**Calculated formation energy, mean nearest-neighbour distance and effective hole mass for crystals of space group C2/m**

For 15 crystals of space group C2/m, the formation energy, mean nearest-neighbour distance and effective hole mass were calculated with r2SCAN in VASP 6.6.1. The results are listed in the table below.

```
crystal      formation energy (eV/atom)  mean nearest-neighbour distance (Å)  hole mass (mₑ)
AlIn2N3                         −0.2711                                2.141             0.5
CdPb4Te5                        −0.4821                                3.167             0.2
Sr2SiCN4                        −0.8204                                1.702             1.3
HfTiPt2S8                       −0.9740                                2.425             0.6
Mg3Zn2Be3S8                     −1.0250                                2.253             0.7
Mg3Zn2Cd3S8                     −1.0416                                2.598             0.6
ScAl4InN6                       −1.2109                                2.034             0.5
Ba2CuAg3O4                      −1.3709                                2.097             0.8
Sn2SO5                          −1.4480                                1.761             1.3
Zn2As2O7                        −1.4971                                1.750             1.6
LaSc4InN6                       −1.6240                                2.213             0.6
WPb2O5                          −1.8823                                1.987             2.0
SiGe2SnO8                       −2.0424                                1.841             1.4
Ti2SiGeO8                       −2.8379                                1.843             1.7
LuYO3                           −3.8469                                2.233             1.0
```

AlIn2N3 has the highest formation energy in the table (−0.2711 eV/atom). The lowest formation energy is found for LuYO3 (−3.8469 eV/atom). There is a general tendency for the formation energy to be lower where the effective hole mass is larger.

Sr2SiCN4 and LaSc4InN6 run against this tendency. Although the effective hole mass of Sr2SiCN4 is larger, 1.3 mₑ as against 0.6 mₑ, its formation energy (−0.8204 eV/atom) is higher than that of LaSc4InN6 (−1.6240 eV/atom). Among the 7 crystals that contain oxygen, the formation energy averages −2.1322 eV/atom, and among the others it averages −0.9311 eV/atom.